Tantalum vacancies: outward shift of the neighbours and maximum shift of a host atom

We calculate the outward shift of the neighbours and maximum shift of a host atom of 12 tantalum vacancies with PET-OMAD-S, using UPET, and collect the results in the table below.

| crystal | crystal structure | defect | mean outward shift of neighbours (Å) | max. shift of a host atom (Å) |
|---|---|---|---|---|
| TaSe2 | – | Ta vacancy, sheet, cell of 35 atoms | -0.107 | 0.1 |
| TaWMo | I4mm | Ta vacancy, cell of 26 atoms | -0.014 | 0.0 |
| Ta5Ge3 | I4/mcm | Ta vacancy (11-fold site), cell of 31 atoms | -0.041 | 0.2 |
| ZrTaC2 | R-3m | Ta vacancy, cell of 27 atoms | 0.084 | 0.1 |
| TaWO4 | P-42_1m | Ta vacancy, cell of 23 atoms | 0.125 | 0.3 |
| TaNbP2 | Cm | Ta vacancy (site 1 of 2), cell of 23 atoms | -0.034 | 0.1 |
| Ta6CN2 | P312 | Ta vacancy, cell of 26 atoms | 0.034 | 0.1 |
| TaVN | P4/nmm | Ta vacancy, cell of 23 atoms | 0.026 | 0.1 |
| Ta4NbN5 | P-6m2 | Ta vacancy (site 1 of 2), cell of 39 atoms | 0.083 | 0.1 |
| HfTa2NbC4 | P2/m | Ta vacancy (site 2 of 2), cell of 31 atoms | 0.021 | 0.1 |
| TiTaAl6 | Cmmm | Ta vacancy, cell of 31 atoms | -0.022 | 0.1 |
| TaAsP | C2/m | Ta vacancy, cell of 35 atoms | 0.013 | 0.1 |

The largest outward shift of the neighbours belongs to the Ta vacancy in TaWO4, with 0.125 Å. At the other end, the outward shift of the neighbours of the Ta vacancy in TaSe2 is smallest, with -0.107 Å. Across the table, the maximum shift of a host atom does not follow the outward shift of the neighbours in any clear way.